Below are 13 films that contain gallium with their band gap, ionisation energy and electron affinity. All values were calculated with MS2 using GPAW. Structures come from an earlier relaxation with PBE.

```
crystal,crystal structure,film,band gap (eV),ionisation energy (eV),electron affinity (eV)
GaPO4(100),I-4,7.5 Å,3.328,8.6,5.3
AlGa3As2P2(010),Cm,6.0 Å,0.578,5.5,4.9
AlGaInP3(010),Cm,6.0 Å,0.852,5.7,4.8
Al2GaAs2P(010),Cm,10.0 Å,1.158,5.6,4.4
AlGaPN(11-20),R3m,7.1 Å,1.268,5.7,4.4
AlGa2P3(010),Imm2,17.5 Å,1.403,5.8,4.4
LiGaSe2(11-20),R3m,8.1 Å,1.745,6.0,4.3
GaN(10-10),wurtzite,11.2 Å,1.582,5.8,4.2
Ga4As3P(010),Cm,8.0 Å,1.275,5.3,4.0
AlGa2SbAs2(100),I-4m2,4.2 Å,1.187,5.1,3.9
GaInSbAs(11-20),P3m1,8.7 Å,1.137,5.0,3.9
Ga2AsP(100),Pmn2_1,4.0 Å,2.092,5.8,3.8
NaGaSe2(101),I4/mcm,9.9 Å,2.341,5.6,3.3
```

On the whole, the band gap rises with the ionisation energy. For AlGaInP3(010) and Ga4As3P(010) the order is different: AlGaInP3(010) has the higher ionisation energy (5.7 eV versus 5.3 eV), while its band gap (0.852 eV) is smaller than that of Ga4As3P(010) (1.275 eV).

The ionisation energy is almost equal for AlGa3As2P2(010) and NaGaSe2(101), at 5.5 eV and 5.6 eV, yet their band gap differs clearly, 0.578 eV against 2.341 eV. GaPO4(100) has the largest band gap (3.328 eV), while AlGa3As2P2(010) has the smallest band gap (0.578 eV).